# Net spin moments per atom of crystals that contain germanium

For 12 crystals that contain germanium, net spin moments per atom were calculated with LDA (VWN) in FLEUR MaX-R8.1 and are tabulated below. Structures were relaxed beforehand with PBEsol. The mean atomic mass requires no calculation beyond the formula.

| crystal | net moment per atom (μB) | mean atomic mass (u) |
|---|---|---|
| TiCo6SiGe5 (P6mm) | 0.000 | 61 |
| TiCoGe (P-62m) | 0.000 | 60 |
| TiCo6Si3Ge3 (P3m1) | 0.000 | 54 |
| Co2Ni2SiGe (P3m1) | 0.000 | 56 |
| CoGe (R-3m) | 0.000 | 66 |
| CeCu2Ge2 (I4/mmm) | 0.096 | 82 |
| CeAg2Ge2 (I4/mmm) | 0.155 | 100 |
| LuFe6Si3Ge3 (P-6m2) | 0.475 | 62 |
| EuPdGe3 (I4mm) | 1.356 | 95 |
| Fe3Ge (Cu3Au type) | 1.536 | 60 |
| EuZnGe (Immm) | 2.319 | 97 |
| Eu2AuGe (Heusler) | 3.370 | 143 |

- Where the mean atomic mass is higher, the net spin moment per atom is usually larger too.
- The trend does not hold for CeCu2Ge2 and Fe3Ge: with a higher mean atomic mass (82 u against 60 u), CeCu2Ge2 has a smaller net spin moment per atom (0.096 μB against 1.536 μB).
- CeAg2Ge2 likewise departs from the trend relative to EuPdGe3, combining a higher mean atomic mass (100 u vs. 95 u) with a smaller net spin moment per atom (0.155 μB vs. 1.356 μB).
- The mean atomic mass barely separates TiCo6SiGe5 (61 u) from Fe3Ge (60 u), whereas the net spin moment per atom does: 0.000 μB against 1.536 μB.

Some of these crystals exist only on paper, and calculations of this kind do not show whether all can be made.